Films with (11-20) faces: calculated electron affinity and ionisation energy

This table records the calculated electron affinity and ionisation energy for 14 films with (11-20) faces. All calculations were done with r2SCAN+D3(BJ) in GPAW 26.7.0. The calculations started from crystal structures that had been relaxed with PBEsol.

```
crystal            crystal structure             film  electron affinity (eV)  ionisation energy (eV)
CsBrF6(11-20)                    R-3           11.9 Å                     4.3                   8.416
ZnHgSeS(11-20)                  P3m1            8.0 Å                     4.2                   5.883
AlInP2(11-20)                    R3m            8.0 Å                     4.1                   5.790
Al2GaAs2P(11-20)                P3m1            5.9 Å                     5.0                   5.604
BeSiP2(11-20)                    R3m            9.0 Å                     5.3                   5.518
Ga3As2P(11-20)                  P3m1            5.9 Å                     4.9                   5.378
AlGa2As3(11-20)                 P3m1            6.0 Å                     4.9                   5.375
BeGeAsP(11-20)                   R3m            9.4 Å                     5.1                   5.191
CdHg2Te3(11-20)                 P3m1            6.9 Å                     3.9                   5.188
GeSiC2(11-20)                    R3m  9.5 Å, H-capped                     2.5                   4.963
Si2Sn(11-20)                    P3m1  8.2 Å, H-capped                     3.4                   4.774
Li2AlAuAs2(11-20)                R3m            8.5 Å                     3.4                   4.189
Li3N(11-20)                   P6/mmm           12.6 Å                     2.7                   3.691
SrSi2(11-20)                    R-3m            5.8 Å                     1.9                   2.086
```

Of the crystals in the table, BeSiP2(11-20) had the largest electron affinity, at 5.3 eV, and SrSi2(11-20) the smallest electron affinity, at 1.9 eV. Across the table, the electron affinity was generally larger for crystals whose ionisation energy was higher. Comparing ZnHgSeS(11-20) with BeGeAsP(11-20) went against the tendency: the ionisation energy of ZnHgSeS(11-20) was higher (5.883 eV against 5.191 eV), yet its electron affinity was smaller (4.2 eV against 5.1 eV). Among the crystals in the table, 5 contain phosphorus. Their mean electron affinity came to 4.9 eV, while the remaining crystals averaged 3.5 eV.